Calculated with GFN1-xTB in tblite, the bulk modulus, minimum direct gap, longitudinal speed of sound and shear modulus of 6 crystals that contain phosphorus are summarized in the following table.

```
crystal  structure  bulk modulus (GPa)  minimum direct gap (eV)  longitudinal speed of sound (km/s)  shear modulus (GPa)
B4PN3         Amm2                 287                      1.0                                13.6               231.88
B2PN        Pmn2_1                 230                      2.1                                12.4               187.83
B2PN           R3m                 214                      1.3                                12.0               170.77
B6AsP5          Cm                 161                      2.2                                10.1               133.83
B3AsP2        Imm2                 159                      2.6                                 9.4               132.71
AlB3P4       P-43m                 124                      0.5                                 9.2                76.68
```

Of all entries, B3AsP2 has the largest minimum direct gap (2.6 eV) and AlB3P4 the smallest (0.5 eV). In the present data, shear modulus and minimum direct gap vary largely independently of each other.